For each of the 6 films with (001) faces that contain aluminium below, the mean nearest-neighbour distance and surface energy were calculated with PET-MAD-S 1.6, using UPET.

```
crystal        crystal structure    film  mean nearest-neighbour distance (Å)  surface energy (J/m²)
Al2CuAu(001)              P2_1/m  12.6 Å                                 2.49                  1.447
Al2CuAg2(001)               Immm  13.6 Å                                 2.62                  1.235
NbAl12(001)                 Im-3   7.6 Å                                 2.71                  1.179
Zn2Al3(001)                 Immm  21.2 Å                                 2.76                  1.077
AlAg8(001)                I4/mmm   4.1 Å                                 2.78                  1.025
AlIn6(001)                  C2/m   9.4 Å                                 3.08                  0.405
```

Of the crystals listed, Al2CuAu(001) has the highest surface energy (1.447 J/m²) and AlIn6(001) the lowest (0.405 J/m²). Ordering the table by mean nearest-neighbour distance gives precisely the reverse sequence to ordering it by surface energy.